# Sulfur-doped crystals: calculated maximum atomic spin moment and maximum gap near the Fermi level

Calculations with GPAW 26.7.0 at the r2SCAN level supply the maximum atomic spin moment and maximum gap near the Fermi level of the 9 sulfur-doped crystals assembled in the table.

| crystal | crystal structure | defect | max. spin moment of an atom (μB) | max. gap near the Fermi level (eV) |
|---|---|---|---|---|
| CsMgCl3 | P6_3/mmc | S-doped, cell of 30 atoms | 0.46 | 4.166 |
| SrF2 | fluorite | S-doped, cell of 24 atoms | 0.45 | 5.116 |
| CsBa2PI2 | P-6m2 | S-doped, cell of 24 atoms | 0.20 | 1.576 |
| CsRbIBr | P4/mmm | S-doped, cell of 32 atoms | 0.46 | 2.751 |
| SrN6 | Fddd | S-doped, cell of 42 atoms | 0.17 | 1.524 |
| Na4AgCl5 | Immm | S-doped, cell of 30 atoms | 0.20 | 2.724 |
| B6P | R-3m | S-doped, cell of 28 atoms | 0.29 | 1.057 |
| SrClF | P4/nmm | S-doped, cell of 24 atoms | 0.45 | 4.208 |
| Sb3AsSe3 | R3m | S-doped, cell of 28 atoms | 0.12 | 0.617 |

Taken together, the entries show the maximum atomic spin moment growing with the maximum gap near the Fermi level in most cases, so that a larger maximum gap near the Fermi level mostly goes with a larger maximum atomic spin moment. One departure from the trend concerns S-doped SrF2 and S-doped CsMgCl3. Although the maximum gap near the Fermi level of S-doped SrF2 is larger, at 5.116 eV compared with 4.166 eV, its maximum atomic spin moment is smaller, 0.45 μB against 0.46 μB. S-doped CsRbIBr and S-doped Na4AgCl5 have nearly the same maximum gap near the Fermi level, 2.751 eV and 2.724 eV, but clearly different maximum atomic spin moments, 0.46 μB and 0.20 μB.